### A comparison of linear thermal expansion coefficient at 300 K, formation energy and lattice parameter c among crystals of space group R-3m that contain boron

The table below lists the linear thermal expansion coefficient at 300 K, formation energy and lattice parameter c of 8 crystals of space group R-3m that contain boron, all calculated with PET-OMAD-S in UPET.

```
crystal	linear thermal expansion at 300 K (×10⁻⁶/K)	formation energy (eV/atom)	c (Å)
Sc2TiB6	5.64	-0.9707	10.157
ZrTa2B6	6.36	-0.8590	10.060
NbMo2B6	9.65	-0.4823	9.864
Ti2NbB6	6.60	-1.0287	9.661
Ti2TaB6	6.12	-1.0244	9.653
TaV2B6	5.17	-0.7496	9.391
Ti2VB6	5.14	-1.0177	9.368
V2MoB6	4.65	-0.6330	9.253
```

At 9.65 ×10⁻⁶/K, the linear thermal expansion coefficient at 300 K of NbMo2B6 is largest among these crystals, and at 4.65 ×10⁻⁶/K, that of V2MoB6 is smallest. On the whole, the lattice parameter c follows the linear thermal expansion coefficient at 300 K, with crystals of larger linear thermal expansion coefficient at 300 K mostly showing a larger lattice parameter c. A counterexample is provided by Ti2NbB6, whose linear thermal expansion coefficient at 300 K of 6.60 ×10⁻⁶/K is larger than the 5.64 ×10⁻⁶/K of Sc2TiB6, while its lattice parameter c of 9.661 Å is smaller than that of Sc2TiB6, which is 10.157 Å. The linear thermal expansion coefficient at 300 K is not monotonic along Ti2VB6 5.14 ×10⁻⁶/K, Ti2NbB6 6.60 ×10⁻⁶/K, Ti2TaB6 6.12 ×10⁻⁶/K, even though one element is simply replaced by the next heavier member of its group.